## Ionisation energy and band gap of films that contain zinc

The table below lists ionisation energy and band gap for 15 films that contain zinc. All values were calculated with PBE in VASP 6.6.1. The geometries used here come from earlier relaxations with PBEsol.

| crystal | crystal structure | film | ionisation energy (eV) | band gap (eV) |
|---|---|---|---|---|
| ZnS(110) | zinc blende | 9.5 Å | 6.001 | 2.486 |
| ZnSe(10-10) | wurtzite | 3.4 Å | 5.651 | 2.307 |
| ZnCdSe2(010) | Cm | 6.2 Å | 5.779 | 1.966 |
| ZnTe(11-20) | wurtzite | 6.4 Å | 5.423 | 1.959 |
| Zn2Cd3Se2S3(11-20) | R3m | 8.1 Å | 5.869 | 1.798 |
| Mg2ZnCdO4(11-20) | P3m1 | 6.6 Å | 5.710 | 1.788 |
| ZnSiS3(010) | Cc | 16.7 Å | 5.990 | 1.752 |
| MgZn2O3(11-20) | P3m1 | 9.7 Å | 5.608 | 1.644 |
| Zn6Te5Se(100) | C2 | 19.1 Å | 5.156 | 1.494 |
| ZnCdHgTe3(010) | Imm2 | 9.0 Å | 5.025 | 1.170 |
| ZnSiN2(11-20) | P3m1 | 9.1 Å | 5.098 | 1.092 |
| ZnO(10-10) | wurtzite | 11.2 Å | 5.769 | 0.910 |
| ZnGeP2(110) | I-42d | 7.7 Å | 5.275 | 0.651 |
| Zn2SO(110) | P4/mmm | 9.5 Å | 5.387 | 0.621 |
| MnZnSe2(11-20) | P3m1 | 8.1 Å | 4.980 | 0.518 |

Among these crystals, ZnS(110) has the highest ionisation energy (6.001 eV) and MnZnSe2(11-20) the lowest (4.980 eV). The ionisation energy and the band gap broadly rise together: where the ionisation energy is higher, the band gap is mostly larger.

An exception appears for ZnSiS3(010) and ZnSe(10-10), where ZnSiS3(010) has the higher ionisation energy (5.990 eV against 5.651 eV) but a smaller band gap (1.752 eV against 2.307 eV). The mean ionisation energy comes to 5.812 eV across the 4 crystals that contain sulfur, and to 5.407 eV across the others. ZnTe(11-20) and Zn2SO(110) are close in ionisation energy (5.423 eV, 5.387 eV) yet far apart in band gap (1.959 eV, 0.621 eV).